**Exercise: comparing band gap and density across crystals of space group Pm**

We start from a table of 11 crystals of space group Pm. The columns give the band gap and density, which were obtained from PBEsol calculations run in VASP. Note the difference in kind here: the mean atomic mass comes from the formula alone, not from the calculations.

```
crystal       mean atomic mass (u)  band gap (eV)  density (g/cm³)
Zr2Si2GeSnN8                    39          1.518            4.683
AlGa7Sb4As4                     81          0.000            5.269
Zn4Cd4Te5Se3                    99          0.533            5.741
GaAl3As4                        56          1.103            4.089
Ca4Cl5F3                        33          4.788            2.861
Zr4HfTiN6                       56          0.000            8.238
AlGa2Sb3                        89          0.312            5.106
Sc2Ga3InN6                      41          0.387            6.522
CoPd3SiGe3                      78          0.000            8.828
Ni3PtSiGe3                      77          0.000            9.410
GaIn2BAs4                       76          0.000            5.603
```

Comparing the columns, crystals with a larger band gap mostly have a lower density. A departure from this is found for Sc2Ga3InN6 and AlGa7Sb4As4. Although the band gap of Sc2Ga3InN6 is larger (0.387 eV versus 0.000 eV), its density is higher (6.522 g/cm³ versus 5.269 g/cm³).